For 7 crystals of three elements, the refractive index and band gap were computed with EV93 using VASP, and the results are given in the table. Before these calculations, all structures had been relaxed using r2SCAN.

```
crystal            long-wavelength refractive index  band gap (eV)
Ca4Cl5F3 (Pm)                                   1.7           5.37
Ba3Ta2O8 (R-3m)                                 1.9           5.29
LiTaO3 (R3c)                                    2.2           4.12
LiLaO2 (P6_3/mmc)                               1.8           3.78
LaAgO2 (P6_3/mmc)                               2.1           3.29
AlAgO2 (P3m1)                                   2.3           1.51
AlAgSe2 (P3m1)                                  2.9           1.39
```

Among these crystals, Ca4Cl5F3 shows the largest band gap (5.37 eV), while AlAgSe2 shows the smallest (1.39 eV). There is a general tendency for the refractive index to be lower when the band gap is larger.

Compared with LiLaO2, Ba3Ta2O8 has a larger band gap (5.29 eV versus 3.78 eV) but a higher refractive index (1.9 versus 1.8), contrary to the general pattern. Separating the 3 crystals that contain silver from the rest gives mean band gap values of 2.06 eV and 4.64 eV respectively.